For 10 crystals of space group R-3m, the formation energy and volume per atom were calculated with PBE using GPAW. The results are given in the table.

| crystal | formation energy (eV/atom) | volume per atom (Å³) |
|---|---|---|
| MgO2 | -1.61 | 10.336 |
| ZrHfC2 | -0.96 | 12.811 |
| TiCo | -0.35 | 13.250 |
| Li5Sn2 | -0.40 | 18.174 |
| LaAgO2 | -2.19 | 19.769 |
| Cu2ICl | -0.10 | 20.652 |
| GaAuTe2 | -0.14 | 24.887 |
| NaBiSe2 | -0.74 | 27.596 |
| Rb2K2PCl | -0.73 | 42.813 |
| Cs2Rb2PCl | -0.77 | 48.489 |

- Within this table, the formation energy cannot be inferred from the volume per atom. The two show no clear trend.
- Of the crystals in the table, Cs2Rb2PCl has the largest volume per atom (48.489 Å³) and MgO2 the smallest volume per atom (10.336 Å³).
- The mean volume per atom is 37.318 Å³ over the 3 entries that contain chlorine and 18.118 Å³ over all other entries.